### The density of states near the Fermi level, surface energy and work function of films that contain gallium

Here are 10 films that contain gallium, each with its density of states near the Fermi level, surface energy and work function as calculated using PBEsol in Quantum ESPRESSO 7.5.

```
crystal            crystal structure    film  DOS within 0.2 eV of the Fermi level (states/eV per atom)  surface energy (J/m²)  work function (eV)
CaGaN(100)                    P4/nmm   7.1 Å                                                       0.32                   1.20                3.00
Ca2GaSn(010)                    Amm2   9.1 Å                                                       0.45                   0.88                3.02
Zr2GaBi(010)                    Amm2   5.9 Å                                                       1.10                   1.65                3.87
VGaSb(0001)                   P3_112  11.6 Å                                                       0.79                   1.16                4.24
GaCoAgSb(100)                 Pmn2_1   7.8 Å                                                       0.81                   0.96                4.30
TiMnGa2(110)                    Pmmm   4.4 Å                                                       0.97                   1.54                4.51
MnGaCo2(110)                 Heusler   4.0 Å                                                       1.23                   2.38                4.60
Ga2RhRu(110)                 Heusler   6.3 Å                                                       0.71                   1.93                4.82
AlGaNiRu(110)                   P4mm   6.3 Å                                                       0.54                   1.91                4.85
Be2GaCo4Ge(11-20)               R-3m   5.8 Å                                                       0.93                   2.41                4.97
```

As a loose trend, the work function is larger in those crystals whose surface energy is higher. One pair that breaks the pattern is CaGaN(100) and GaCoAgSb(100). Although CaGaN(100) has a higher surface energy (1.20 J/m², compared with 0.96 J/m² for GaCoAgSb(100)), its work function is smaller (3.00 eV, compared with 4.30 eV). The same thing happens with MnGaCo2(110) and AlGaNiRu(110), whose surface energies are 2.38 J/m² and 1.91 J/m² respectively. Despite the higher surface energy, MnGaCo2(110) ends up with a work function of 4.60 eV, which is smaller than the 4.85 eV of AlGaNiRu(110). Be2GaCo4Ge(11-20) has the largest work function in the table, 4.97 eV, and CaGaN(100) the smallest work function, 3.00 eV.